The data set contains 11 crystals of the CsCl type. For each, the density of states near the Fermi level, Fermi velocity, lattice parameter a and density were calculated with LDA, using VASP.

\begin{tabular}{lrrrr}
\hline
crystal & DOS within 0.2 eV of the Fermi level (states/eV per atom) & mean Fermi velocity (×10⁵ m/s) & a (Å) & density (g/cm³) \\
\hline
GaRu & 0.9 & 4.91 & 2.970 & 10.821 \\
NbCu & 0.7 & 4.31 & 3.073 & 8.950 \\
TmZn & 4.8 & 0.70 & 3.443 & 9.531 \\
HfAu & 1.2 & 4.01 & 3.329 & 16.894 \\
CoSi & 1.0 & 2.72 & 2.733 & 7.077 \\
BeAl & 0.3 & 13.62 & 2.873 & 2.521 \\
GdSc & 1.5 & 3.13 & 3.707 & 6.593 \\
GdZn & 1.1 & 3.11 & 3.492 & 8.680 \\
TmHg & 5.3 & 0.74 & 3.614 & 12.999 \\
TmCd & 5.3 & 0.72 & 3.638 & 9.706 \\
ZrAu & 1.2 & 3.89 & 3.361 & 12.600 \\
\hline
\end{tabular}

In general, a larger lattice parameter a is accompanied by a higher density of states near the Fermi level, with some exceptions. NbCu and CoSi run against the tendency: with a lattice parameter a of 3.073 Å against 2.733 Å, NbCu has the larger lattice parameter a, whereas its density of states near the Fermi level, 0.7 states/eV per atom against 1.0 states/eV per atom, is lower. The lattice parameter a ranges from 2.733 Å for CoSi to 3.707 Å for GdSc. Moving down the group does not give a uniform change in the lattice parameter a: TmZn 3.443 Å, TmCd 3.638 Å, TmHg 3.614 Å. Of the crystals listed, 3 contain thulium. Their mean lattice parameter a is 3.565 Å, against 3.192 Å for the remainder.

Volumes obtained with LDA tend to be slightly smaller than measured ones, which makes the densities slightly too high.